For 14 crystals of space group C2 that contain nitrogen, the band gaps given below were calculated with r2SCAN using VASP 6.6.1. The mean atomic mass is not a calculated result but follows directly from the chemical formula.

```
crystal        mean atomic mass (u)  band gap (eV)
Si3Ge3N8                       29.6           3.51
Si3Ge2SnN8                     32.9           2.83
Mg3Zn3Al4N8                    27.2           2.42
Sc3Ga2InN6                     39.4           2.04
Y2Sc4AlIn3N10                  43.5           1.64
Mg3Zn3Ga4N8                    36.7           1.50
TaNb3N4                        64.5           0.58
Mg3Zn3In4N8                    46.7           0.31
AlIn3As2N2                     68.7           0.19
ZrTi5C2N2                      38.3           0.00
HfNbCN                         74.4           0.00
In5As3N2                       82.7           0.00
ZrHfN2                         74.4           0.00
Zr3Hf2VN6                      63.8           0.00
```

In the series Mg3Zn3Al4N8 2.42 eV, Mg3Zn3Ga4N8 1.50 eV, Mg3Zn3In4N8 0.31 eV, where one element moves down its group of the periodic table, the band gap falls at each step. On the whole, the mean atomic mass falls as the band gap rises, though the trend admits exceptions. One departure from the trend concerns TaNb3N4 and ZrTi5C2N2. The band gap is 0.58 eV for TaNb3N4 and 0.00 eV for ZrTi5C2N2, while the mean atomic mass is 64.5 u and 38.3 u respectively, so the mean atomic mass of TaNb3N4 is higher.